### How crystals of space group P3_121 compare in band gap, mean nearest-neighbour distance and density

VASP calculations at the r2SCAN+D3(BJ) level supplied the band gap, mean nearest-neighbour distance and density of the 7 crystals of space group P3_121 collected here.

```
crystal	band gap (eV)	mean nearest-neighbour distance (Å)	density (g/cm³)
SiO2	6.68	1.6112	2.69
S	2.23	2.0623	2.14
GeS2	2.22	2.2253	3.35
HgO	1.41	2.0632	11.09
Se	1.11	2.3839	4.86
HgSe	1.04	2.5273	8.78
HgS	0.00	2.6588	9.18
```

HgS has the smallest band gap in the set, 0.00 eV, while that of SiO2 is the largest, at 6.68 eV. In most rows, mean nearest-neighbour distance and band gap pull in opposite directions: a larger mean nearest-neighbour distance usually comes with a smaller band gap. The rule does not hold for every pair. GeS2 has a larger mean nearest-neighbour distance than HgO (2.2253 Å against 2.0632 Å), yet a larger band gap (2.22 eV against 1.41 eV).